# Results for crystals that contain oxygen: minimum direct gaps

The table lists the minimum direct gaps of 7 crystals that contain oxygen, calculated with GLLB-SC in GPAW. Structures relaxed previously with PBE+D3(BJ) were used for these calculations. The mean atomic mass is not a result of the calculations but follows from the formula.

```
crystal	structure	minimum direct gap (eV)	mean atomic mass (u)
AlOF	Pmmn	9.5	20.7
AlClO	Pmmn	9.4	26.1
RbHO	P2_1/m	7.4	34.2
NaHO	P2_1/m	7.4	13.3
ZrMo2O8	P-3m1	5.5	37.4
Li2TeO3	C2/c	5.5	31.6
HfSnO4	P-3m1	4.5	60.2
```

A larger minimum direct gap mostly goes with a lower mean atomic mass. An exception is seen for AlClO and NaHO: AlClO has the larger minimum direct gap of the two (9.4 eV against 7.4 eV), yet its mean atomic mass is higher (26.1 u against 13.3 u).